# Gallium interstitials in crystals that contain nitrogen and their maximum shift of a host atom and maximum gap near the Fermi level

The following table contains calculated values: the maximum shift of a host atom and maximum gap near the Fermi level of 7 gallium interstitials in crystals that contain nitrogen, obtained with PBEsol in VASP 6.6.1.

| crystal | crystal structure | defect | max. shift of a host atom (Å) | max. gap near the Fermi level (eV) |
|---|---|---|---|---|
| AlGaInN3 | P3m1 | Ga interstitial, cell of 37 atoms | 0.734 | 0.3 |
| GaAl3N4 | P3m1 | Ga interstitial, +3% biaxial strain in the (0001) plane, cell of 33 atoms | 0.860 | 1.3 |
| GaN | wurtzite | Ga interstitial, +1% biaxial strain in the (0001) plane, cell of 37 atoms | 0.816 | 0.6 |
| Sr6GaN5 | P6_3/mcm | Ga interstitial, cell of 25 atoms | 2.423 | 0.5 |
| GaInN2 | P-4m2 | Ga interstitial, cell of 33 atoms | 1.079 | 0.4 |
| GaIn5N6 | P3m1 | Ga interstitial, cell of 37 atoms | 1.312 | 0.4 |
| GaAlN2 | P3m1 | Ga interstitial, cell of 37 atoms | 0.866 | 1.2 |

The maximum gap near the Fermi level ranges from 0.3 eV for the Ga interstitial in AlGaInN3 to 1.3 eV for the Ga interstitial in GaAl3N4. For this set, the maximum shift of a host atom and the maximum gap near the Fermi level appear to be unrelated.